# Change in volume per atom and maximum gap near the Fermi level of antimony-doped crystals

Below, 14 antimony-doped crystals are listed together with their change in volume per atom and maximum gap near the Fermi level. All values were obtained from calculations with r2SCAN+D3(BJ) in VASP 6.6.1.

| crystal | crystal structure | defect | change in volume (%) | max. gap near the Fermi level (eV) |
|---|---|---|---|---|
| SiO2 | I4/mcm | Sb-doped, cell of 24 atoms | 3.82 | 3.0 |
| SiH | P-3m1 | Sb-doped, cell of 36 atoms | 2.96 | 1.7 |
| Mg3H4O5 | P-3m1 | Sb-doped, cell of 48 atoms | 6.57 | 1.0 |
| SnC7 | P-43m | Sb-doped, cell of 32 atoms | 0.28 | 1.0 |
| Al2TeSe | P6_3mc | Sb-doped, cell of 32 atoms | 0.78 | 0.7 |
| GaInTeSe | R3m | Sb-doped, cell of 28 atoms | −0.94 | 0.6 |
| Bi2Te3 | R-3m | Sb-doped, cell of 35 atoms | −1.51 | 0.5 |
| SnSeS | P2_1/m | Sb-doped, cell of 24 atoms | −1.04 | 0.5 |
| Bi2Te2S | R-3m | Sb-doped, cell of 35 atoms | −1.17 | 0.4 |
| W2Se3S | P3m1 | Sb-doped, cell of 24 atoms | 4.25 | 0.3 |
| Mo2TeSeS2 | P3m1 | Sb-doped, cell of 24 atoms | 0.89 | 0.3 |
| GaIn3Te2Se2 | P3m1 | Sb-doped, cell of 32 atoms | −0.79 | 0.2 |
| TiSnSeS3 | P3m1 | Sb-doped, cell of 24 atoms | 1.68 | 0.2 |
| GaIn3TeSe3 | P3m1 | Sb-doped, cell of 32 atoms | 0.89 | 0.2 |

In the present data, the change in volume per atom and the maximum gap near the Fermi level are not related in any evident way. For the 7 crystals that contain tellurium, the mean change in volume per atom amounts to −0.26 %. For all others it is 2.65 %.